### Formation energy and band gap across crystals of space group R3

Logged here are 19 crystals of space group R3 with their formation energy and band gap, computed at the r2SCAN level using GPAW 26.7.0. Unlike the other columns, the mean atomic mass is not a computed quantity but follows from the formula.

| crystal | mean atomic mass (u) | formation energy (eV/atom) | band gap (eV) |
|---|---|---|---|
| TiW | 115.9 | 0.0674 | 0.0 |
| CuPdSn2 | 101.8 | -0.2435 | 0.0 |
| Pd4TeSe7 | 92.2 | -0.2787 | 0.0 |
| Ge7Sn5 | 91.8 | 0.0519 | 0.0 |
| Al3Pd4Pb | 89.2 | -0.6499 | 0.0 |
| Al3Pd4Ge | 72.4 | -0.7754 | 0.0 |
| NbV3W2C3 | 72.2 | -0.4393 | 0.0 |
| Zn5CdSe4S2 | 68.3 | -0.8578 | 1.8 |
| K6NbAsSe8 | 64.6 | -1.1507 | 1.8 |
| Zn3Se2S | 64.4 | -0.8933 | 2.1 |
| Pd4SeS7 | 60.8 | -0.2773 | 0.0 |
| Co3PtSi4 | 60.5 | -0.3828 | 0.0 |
| AlGaIn2S6 | 51.9 | -0.8345 | 1.4 |
| TiNi8Si6Ge | 47.4 | -0.3717 | 0.0 |
| AlGa3S6 | 42.9 | -0.8073 | 1.6 |
| Al3In3WO12 | 42.2 | -2.3901 | 3.5 |
| InCuGe2O6 | 42.0 | -1.5563 | 0.0 |
| Al2Cu3S6 | 39.7 | -0.6985 | 0.0 |
| Al9CoNi5 | 39.7 | -0.6020 | 0.0 |

There is a general tendency in the table for a larger band gap to go with a lower formation energy, although it does not hold for every pair. It does not hold for AlGa3S6 against InCuGe2O6: band gap 1.6 eV against 0.0 eV, but formation energy -0.8073 eV/atom against -1.5563 eV/atom, so the formation energy of AlGa3S6 is higher.